# Computed density and volume per atom of selected crystals of two elements

The following table summarises density and volume per atom for 16 crystals of two elements. The values were computed in MACE at the MACE-MPA-0 level. The column of mean atomic mass is derived from the chemical formula alone.

| crystal | density (g/cm³) | mean atomic mass (u) | volume per atom (Å³) |
|---|---|---|---|
| BeAl (WC type) | 2.42 | 18.00 | 12.3 |
| Al2Ga (I4/mmm) | 4.05 | 41.23 | 16.9 |
| RuP2 (Immm) | 6.00 | 54.34 | 15.0 |
| AlRu (R-3m) | 7.63 | 64.03 | 13.9 |
| Zr3C (P6_322) | 6.30 | 71.42 | 18.8 |
| GaAs (rock salt) | 6.34 | 72.32 | 19.0 |
| Cu5Sn (P-6m2) | 8.18 | 72.74 | 14.8 |
| Ag2Se (Cmce) | 7.63 | 98.24 | 21.4 |
| GeSn7 (Cm) | 5.53 | 112.95 | 33.9 |
| CuW (P4/nmm) | 14.63 | 123.69 | 14.0 |
| Pd3Ir (Cu3Au type) | 14.20 | 127.87 | 14.9 |
| Cd3Pb (R-3m) | 8.69 | 136.11 | 26.0 |
| GePb (wurtzite) | 7.28 | 139.91 | 31.9 |
| RuW (WC type) | 15.62 | 142.45 | 15.1 |
| Ta6O (C2/m) | 15.67 | 157.39 | 16.7 |
| InBi (CsCl type) | 9.14 | 161.90 | 29.4 |

Of the crystals listed, Ta6O has the highest density, at 15.67 g/cm³, and BeAl the lowest, at 2.42 g/cm³. A general tendency is seen: as the mean atomic mass becomes higher, the density mostly becomes higher too.

One departure from this is found for GeSn7 compared with AlRu. The mean atomic mass is higher for GeSn7 (112.95 u against 64.03 u), but the density is lower (5.53 g/cm³ against 7.63 g/cm³). GeSn7 is less dense than AlRu although its atoms are heavier. This is because they take up more room, 33.9 Å³ per atom against 13.9 Å³, and density is mean atomic mass divided by volume per atom.